### Density, effective electron mass and longitudinal speed of sound of crystals that contain magnesium

This table gives 17 crystals that contain magnesium with their density, effective electron mass and longitudinal speed of sound, calculated in the unnamed plane-wave code with HSE06.

```
crystal          structure  density (g/cm³)  electron mass (mₑ)  longitudinal speed of sound (km/s)
MgBe7C4              P-43m             2.51                 0.3                                12.5
Mg2C          antifluorite             2.54                 0.3                                 9.3
MgZrN2                P3m1             4.73                 0.8                                 7.7
MgWN2             P6_3/mmc            10.23                 0.4                                 7.5
MgS               wurtzite             2.06                 0.3                                 6.5
MgZnS2                P3m1             2.99                 0.2                                 5.8
MgSb2O6               C2/m             5.44                 0.3                                 5.7
MgHfF6                 R-3             4.15                 0.6                                 5.5
MgSn3C4N8             R-3m             3.77                 0.5                                 5.2
MgAs2O6               C2/m             3.97                 0.4                                 5.1
MgCu2SiSe2S2          Fmm2             4.07                 0.2                                 5.1
MgSiSbAs        I2_12_12_1             3.89                 0.2                                 4.8
Mg2Cd2TeS3              Cm             3.92                 0.2                                 4.4
Mg2GaAgSe4           I-42m             4.37                 0.2                                 4.2
CaMgGaAgSe4            I-4             4.15                 0.2                                 3.8
Mg2Cd2Te3S              Cm             4.54                 0.2                                 3.7
MgHgTe2              I-42d             5.77                 0.1                                 3.2
```

Of all entries, MgBe7C4 has the highest longitudinal speed of sound, 12.5 km/s, and MgHgTe2 the lowest longitudinal speed of sound, 3.2 km/s. Crystals with a higher longitudinal speed of sound mostly have a larger effective electron mass, with some exceptions. MgBe7C4 and MgHfF6 go against this: MgBe7C4 has the higher longitudinal speed of sound (12.5 km/s against 5.5 km/s) but the smaller effective electron mass (0.3 mₑ against 0.6 mₑ). For the 3 crystals that contain carbon, mean longitudinal speed of sound is 9.0 km/s. For all others it is 5.2 km/s.

Calculations like these say nothing on whether all the crystals can be made. Some of them exist only on paper.